### Table: substitution energy, change in volume per atom and maximum gap near the Fermi level, tin-doped crystals that contain phosphorus

For each of 12 tin-doped crystals that contain phosphorus, the substitution energy, change in volume per atom and maximum gap near the Fermi level were calculated with PBEsol, using GPAW 26.7.0, and are entered in the table.

| crystal | crystal structure | defect | substitution energy (eV) | change in volume (%) | max. gap near the Fermi level (eV) |
|---|---|---|---|---|---|
| Zn2SiGeP4 | I-4 | Sn-doped, cell of 32 atoms | 0.71 | 2.204 | 1.058 |
| Al2InAsP2 | Imm2 | Sn-doped, cell of 30 atoms | 1.07 | 0.184 | 1.010 |
| AlInAsP | R3m | Sn-doped, cell of 28 atoms | 1.13 | 0.462 | 0.967 |
| Al3InP4 | P-4m2 | Sn-doped, cell of 32 atoms | 1.16 | 0.117 | 1.399 |
| CaCd2P2 | P-3m1 | Sn-doped, cell of 30 atoms | 1.65 | 2.149 | 0.464 |
| AlIn3As2P2 | Cmm2 | Sn-doped, cell of 32 atoms | 1.68 | 1.446 | 0.275 |
| Al2InP3 | P3m1 | Sn-doped, cell of 24 atoms | 1.73 | 1.765 | 0.776 |
| AlP | wurtzite | Sn-doped, cell of 36 atoms | 1.86 | 1.131 | 1.435 |
| Al3SbAsP | P3m1 | Sn-doped, cell of 24 atoms | 1.96 | 2.782 | 0.323 |
| Al4As3P | Amm2 | Sn-doped, cell of 32 atoms | 2.39 | 1.671 | 0.597 |
| Al2AsP | R3m | Sn-doped, +1.2% biaxial strain in the (0001) plane, cell of 28 atoms | 2.48 | 1.549 | 0.869 |
| BPO4 | I-4 | Sn-doped, cell of 30 atoms | 5.81 | 5.513 | 4.457 |

Sorting by maximum gap near the Fermi level does not put the change in volume per atom in any recognisable order. Taking only the 9 crystals that contain aluminium gives a mean maximum gap near the Fermi level of 0.850 eV. All other entries give 1.993 eV. The defect energies are for neutral defects, with atoms exchanged with the pure elements.